**Density and volume per atom for a set of crystals that contain tin**

Calculated density and volume per atom are tabulated for 14 crystals that contain tin. Calculations were done with rev-vdW-DF2 in VASP. Mean atomic masses are taken from the formulas, not from the calculations.

\begin{tabular}{lrrr}
\hline
crystal & mean atomic mass (u) & density (g/cm³) & volume per atom (Å³) \\
\hline
CdSn5O6 (Cmm2) & 66.83 & 6.4 & 17.35 \\
SnSe2 (P6\_3mc) & 92.22 & 5.8 & 26.25 \\
CoRuSn8 (I-4c2) & 110.97 & 8.0 & 23.08 \\
PtSnS4 (P3m1) & 73.67 & 5.8 & 21.10 \\
SnO (Pnma) & 67.35 & 5.8 & 19.19 \\
VSi2SnC2 (P3m1) & 41.64 & 5.0 & 13.89 \\
TaSnSe2S2 (Pm) & 86.95 & 6.0 & 23.94 \\
SrSn2O3 (P4/nmm) & 62.17 & 4.8 & 21.39 \\
FeSnS3 (R3m) & 54.15 & 4.8 & 18.70 \\
Zr2Mo3Sn2C3 (P3m1) & 74.38 & 6.9 & 17.99 \\
Ge2Sn2TeSe3 (Pm) & 93.40 & 5.9 & 26.51 \\
TaSnSe2S2 (P3m1) & 86.95 & 6.4 & 22.49 \\
CoAuSn4 (C2/m) & 121.79 & 9.1 & 22.23 \\
Sn3Pb5TeSe7 (Pm) & 129.53 & 7.3 & 29.31 \\
\hline
\end{tabular}

Where the density is higher, the mean atomic mass is usually higher as well. Compare CdSn5O6 (density 6.4 g/cm³, mean atomic mass 66.83 u) with SnSe2 (density 5.8 g/cm³, mean atomic mass 92.22 u). CdSn5O6 has the higher density, yet the lower mean atomic mass. SnSe2 has the heavier atoms but is still less dense than CdSn5O6. Its atoms take up more room (26.25 Å³ against 17.35 Å³ per atom), and density is mean atomic mass over volume per atom. That explains the difference. One more exception concerns Zr2Mo3Sn2C3 and Ge2Sn2TeSe3. The density is higher for Zr2Mo3Sn2C3 (6.9 g/cm³) than for Ge2Sn2TeSe3 (5.9 g/cm³), while the mean atomic mass of Zr2Mo3Sn2C3 (74.38 u) is lower than that of Ge2Sn2TeSe3 (93.40 u). The lower density of Ge2Sn2TeSe3 despite its heavier atoms is due to the volume per atom, 26.51 Å³ against 17.99 Å³ for Zr2Mo3Sn2C3. Since density is mean atomic mass over volume per atom, the extra volume accounts for the difference.